This table brings together the surface energy and band gap of 11 films with (11-20) faces. The numbers come from calculations with r2SCAN in GPAW 26.7.0.

```
crystal,crystal structure,film,surface energy (J/m²),band gap (eV)
KClO3(11-20),R3m,11.4 Å,0.2,5.72
KNO3(11-20),R3m,8.3 Å,0.2,3.63
Al2PN(11-20),P3m1,5.2 Å,0.8,1.86
InN(11-20),wurtzite,3.6 Å,1.3,1.26
Cs2O(11-20),R-3m,12.4 Å,0.2,1.09
AlGaBAs3(11-20),P3m1,5.8 Å,0.6,0.53
HfSiC2(11-20),R3m,5.0 Å,1.9,0.22
Ge5C(11-20),P3m1,7.5 Å,0.8,0.17
NbGe2(11-20),P6_222,10.7 Å,1.7,0.00
HfBe2(11-20),P6/mmm,7.5 Å,2.7,0.00
CoNiSi3Ge(11-20),R3m,7.6 Å,1.5,0.00
```

Crystals with a larger band gap mostly have a lower surface energy, though the trend is not strict. An exception to this trend shows up with Al2PN(11-20) and Cs2O(11-20). Although Al2PN(11-20) has the larger band gap of the two (1.86 eV against 1.09 eV), its surface energy is higher, at 0.8 J/m² against 0.2 J/m². The mean surface energy is 0.2 J/m² among the 3 crystals that contain oxygen and 1.4 J/m² among the rest.